This table holds 6 crystals of space group P6/mmm that contain tin. Each row gives the maximum atomic spin moment and lattice parameter a, calculated with PBEsol in the unnamed code.

```
crystal	max. spin moment of an atom (μB)	a (Å)
MgMn6Sn6	2.3	5.36
ZrMn6Sn6	2.3	5.32
HfMn6Sn6	2.2	5.31
YMn6Sn6	2.2	5.37
Mn3Ge2Sn	2.0	5.22
FeSn	1.8	5.21
```

Crystals with a larger lattice parameter a mostly have a larger maximum atomic spin moment as well. ZrMn6Sn6 has a lattice parameter a of 5.32 Å and a maximum atomic spin moment of 2.3 μB. YMn6Sn6 has a larger lattice parameter a, 5.37 Å. Its maximum atomic spin moment, 2.2 μB, is nonetheless smaller. This pair goes against the trend. The lattice parameter a ranges from 5.21 Å for FeSn to 5.37 Å for YMn6Sn6.